### Crystals of space group I-42m: volume per atom and density

The table below lists the volume per atom and density of 15 crystals of space group I-42m, calculated with PBEsol in VASP 6.6.1.

| crystal | volume per atom (Å³) | density (g/cm³) |
|---|---|---|
| In4GeBi2Te | 35.0 | 6.382 |
| MnCu2SnTe4 | 28.2 | 5.976 |
| AlIn3Se4 | 25.6 | 5.574 |
| Ga2CdSe4 | 25.0 | 5.380 |
| ZnBePb2As4 | 24.7 | 6.622 |
| NiSn3P4 | 22.6 | 4.941 |
| Mg2AlCuS4 | 20.2 | 2.747 |
| LiCu2SbS4 | 19.7 | 4.044 |
| GaInCu2S4 | 19.5 | 4.690 |
| ZrZnCu2S4 | 19.4 | 4.417 |
| NbCu3S4 | 18.2 | 4.702 |
| MnCu2PtS4 | 17.2 | 6.083 |
| Zr2HfSiO8 | 10.5 | 6.793 |
| KYSi2O6 | 9.4 | 4.971 |
| MgHfAl2O6 | 9.3 | 6.277 |

The volume per atom was largest for In4GeBi2Te (35.0 Å³) and smallest for MgHfAl2O6 (9.3 Å³). Across these crystals, the density gave no useful indication of the volume per atom. The conversion used was as follows. Mean atomic mass in u was divided by volume per atom in Å³, and the result was multiplied by 1.6605 to obtain density in g/cm³.